### Worked example: net spin moments per atom for crystals that contain titanium

This exercise uses calculated data for 7 crystals that contain titanium. The table gives net spin moments per atom, obtained with PBE in GPAW. The geometries used here come from an earlier relaxation with PBE+D3(BJ). The mean atomic mass is not a calculated result. It follows directly from the chemical formula.

\begin{tabular}{lrrr}
\hline
crystal & structure & net moment per atom (μB) & mean atomic mass (u) \\
\hline
ZrTiBr3Cl3 & P31m & 0.04 & 60.64 \\
TiVS4 & P-3m1 & 0.08 & 37.84 \\
TiReSe4 & P-6m2 & 0.05 & 91.66 \\
TiVI6 & P-31m & 0.31 & 107.53 \\
TiN & I4/mmm & 0.08 & 30.94 \\
Ti3ReS8 & P-6m2 & 0.00 & 48.86 \\
TiBr3 & P6\_3/mcm & 0.06 & 71.89 \\
\hline
\end{tabular}

For TiVI6 the net spin moment per atom is 0.31 μB, the largest value in the table. For Ti3ReS8 it is 0.00 μB, the smallest value. Now we compare the mean atomic mass with the net spin moment per atom. In this table, no clear relation between them can be seen.